### Calculated mean nearest-neighbour distance, density of states near the Fermi level and formation energy of crystals that contain selenium

This table collects rVV10 results for the mean nearest-neighbour distance, density of states near the Fermi level and formation energy of 9 crystals that contain selenium. I performed the calculations with the unnamed code.

```
crystal             mean nearest-neighbour distance (Å)  DOS within 0.2 eV of the Fermi level (states/eV per atom)  formation energy (eV/atom)
TiTaTe2Se2 (P-6m2)                                 2.73                                                       0.75                     -0.5994
TaNiTe2Se2 (P-6m2)                                 2.62                                                       0.58                     -0.3846
CdPbSe2 (P-6m2)                                    2.75                                                       0.37                     -0.3007
NiSe2 (CdI2 type)                                  2.43                                                       0.51                     -0.2584
GeSnTeSe2 (R3m)                                    2.83                                                       0.39                     -0.2113
CdGeSe2 (P-6m2)                                    2.65                                                       0.49                     -0.1745
Ge2TeSe2S (P3m1)                                   2.66                                                       0.45                     -0.0884
WSnTe2Se2 (P3m1)                                   2.81                                                       0.38                     -0.0556
IrOsSe4 (P2/m)                                     2.53                                                       1.00                     -0.0555
```

At the upper end of the mean nearest-neighbour distance values lies GeSnTeSe2 with 2.83 Å. At the lower end lies NiSe2 with 2.43 Å. As a rule, though not without exceptions, the crystals with a higher density of states near the Fermi level are those whose mean nearest-neighbour distance is smaller. An exception: TiTaTe2Se2 has a higher density of states near the Fermi level than NiSe2 (0.75 states/eV per atom against 0.51 states/eV per atom), yet its mean nearest-neighbour distance of 2.73 Å is larger than the 2.43 Å of NiSe2.